Crystals that contain oxygen compared by net spin moment per atom, density of states near the Fermi level and degree of spin polarisation near the Fermi level

Take 6 crystals that contain oxygen. Their net spin moment per atom, density of states near the Fermi level and degree of spin polarisation near the Fermi level, as listed below, were obtained from LDA calculations in SIESTA. The geometries were fixed in advance. They had been relaxed with PBE+D3(BJ). The mean atomic mass is the exception among the columns. It follows from the formula alone.

```
crystal,mean atomic mass (u),net moment per atom (μB),DOS within 0.2 eV of the Fermi level (states/eV per atom),degree of spin polarisation (%)
VBrO (Pmmn),48.95,0.67,0.86,100.00
Sr2CoBr2O2 (I4/mmm),60.85,0.33,0.83,89.20
VAuO2 (R-3m),69.98,0.23,0.48,56.15
NaTiWO4 (P3m1),45.53,0.09,0.46,26.88
Sr2FeBr2O2 (I4/mmm),60.41,0.51,0.36,79.56
TiCuBi2O6 (P4mm),62.54,0.10,0.31,82.82
```

Now compare the net spin moment per atom with the degree of spin polarisation near the Fermi level. Crystals whose net spin moment per atom is larger mostly have a higher degree of spin polarisation near the Fermi level too. This is a tendency, not a strict rule. VAuO2 and TiCuBi2O6 break the pattern. The net spin moment per atom of VAuO2 is larger: 0.23 μB against 0.10 μB. But its degree of spin polarisation near the Fermi level is lower: 56.15 % against 82.82 %. VBrO has the largest net spin moment per atom here, 0.67 μB. NaTiWO4 has the smallest, 0.09 μB. 3 of the crystals contain bromine. Their average net spin moment per atom comes to 0.50 μB. The other crystals average 0.14 μB.